## Crystals of space group Cmmm: net spin moments per atom

We look at 7 crystals of space group Cmmm. Their net spin moments per atom were calculated with PBEsol. The code was Quantum ESPRESSO 7.5. Note on the mass column: it is taken from the formula, not from the calculations.

```
crystal  mean atomic mass (u)  net moment per atom (μB)
MnCuF4                     32                     0.667
MnPdF4                     40                     0.500
FeW                       120                     0.000
MgNiF4                     26                     0.333
VMnO4                      28                     0.544
YNi2Pt3                   132                     0.077
FePt3                     160                     1.015
```

Is mean atomic mass related to net spin moment per atom in this table? Not in any clear way.